### Calculated lattice parameters a of crystals of space group P6_3/mmc that contain selenium

The table lists the lattice parameters a of 7 crystals of space group P6_3/mmc that contain selenium, as calculated with LDA in Quantum ESPRESSO. No calculation is needed for the mean atomic mass, which is given by the formula.

| crystal | a (Å) | mean atomic mass (u) |
|---|---|---|
| CaSe | 4.8974 | 59.52 |
| MoSe2 | 3.2468 | 84.63 |
| TaSe2 | 3.3902 | 112.96 |
| WSe2 | 3.2508 | 113.93 |
| RuSe2 | 3.3733 | 86.34 |
| ZrSe2 | 3.6270 | 83.06 |
| NbSe2 | 3.3957 | 83.62 |

A tendency can be seen for the lattice parameter a to be smaller in crystals whose mean atomic mass is higher. This does not hold for every pair. TaSe2 has a higher mean atomic mass than MoSe2 (112.96 u against 84.63 u), but a larger lattice parameter a (3.3902 Å against 3.2468 Å). Among the listed crystals, the lattice parameter a is largest for CaSe, at 4.8974 Å, and smallest for MoSe2, at 3.2468 Å.